# Results for crystals that contain potassium: Debye temperature, volume per atom and elastic constant C11

Here we summarize r2SCAN calculations in VASP of the Debye temperature, volume per atom and elastic constant C11 for 11 crystals that contain potassium.

| crystal | structure | elastic Debye temperature (K) | volume per atom (Å³) | C11 (GPa) |
|---|---|---|---|---|
| KB6 | Pm-3m | 1038.7 | 10.7 | 358 |
| KTaO2 | P6_3/mmc | 501.4 | 12.6 | 351 |
| KHf2BiO6 | P4/mmm | 459.6 | 13.6 | 330 |
| KCoF3 | cubic perovskite | 335.8 | 13.1 | 109 |
| Rb2KAlF6 | Fm-3m | 326.6 | 16.2 | 99 |
| K2S | antifluorite | 238.8 | 33.9 | 35 |
| K4CdP2 | R-3m | 201.3 | 36.1 | 32 |
| K2PdCl4 | P4/mmm | 199.7 | 29.1 | 34 |
| KTlCl2 | P-3m1 | 146.5 | 32.1 | 26 |
| KI | rock salt | 136.8 | 44.6 | 31 |
| K2ReI6 | Fm-3m | 106.6 | 40.9 | 17 |

The elastic constant C11 is highest for KB6, with 358 GPa, and lowest for K2ReI6, with 17 GPa. The elastic constant C11 and the Debye temperature tend to move in the same direction here, so crystals with a higher elastic constant C11 generally have a higher Debye temperature. Compare K2PdCl4 and K4CdP2. The elastic constant C11 is higher for K2PdCl4 (34 GPa against 32 GPa), but the Debye temperature of K2PdCl4 is lower (199.7 K against 201.3 K), contrary to the trend. For KB6 and KTaO2, the elastic constant C11 hardly differs (358 GPa against 351 GPa), whereas the Debye temperature does (1038.7 K against 501.4 K).